Calculations with PBE in Quantum ESPRESSO provide the density of states near the Fermi level and defect formation energy of 8 point defects in crystals that contain platinum, which are given in the table below.

\begin{tabular}{lrrrr}
\hline
crystal & crystal structure & defect & DOS within 0.4 eV of the Fermi level (states/eV per atom) & defect formation energy (eV) \\
\hline
Al3CoPtRh & P4mm & Al vacancy (next to 4 Pt and 4 Rh), cell of 23 atoms & 0.4 & 1.631 \\
CaPt2 & cubic Laves & Pt vacancy, cell of 23 atoms & 0.6 & 0.814 \\
PtTe & R-3m & Te vacancy, −1\% biaxial strain in the (0001) plane, cell of 27 atoms & 0.5 & 1.778 \\
PdPtSi & half-Heusler & Si interstitial, cell of 25 atoms & 0.5 & 1.771 \\
LiMg2Pt & R-3m & Mg-on-Pt antisite, +2\% biaxial strain in the (111) plane, cell of 32 atoms & 0.4 & 2.685 \\
Hg4Pt & Im-3m & H interstitial, cell of 26 atoms & 0.2 & 0.779 \\
PtSn & NiAs type & O interstitial, cell of 33 atoms & 0.4 & 0.152 \\
MgPtSb & half-Heusler & Pt vacancy, cell of 23 atoms & 0.4 & 1.861 \\
\hline
\end{tabular}

The defect formation energy ranges from 0.152 eV for the O interstitial in PtSn to 2.685 eV for the Mg-on-Pt antisite in LiMg2Pt. No clear connection between the density of states near the Fermi level and the defect formation energy can be seen among these crystals. Here the defects are neutral, and the energies are for atoms exchanged with the pure elements.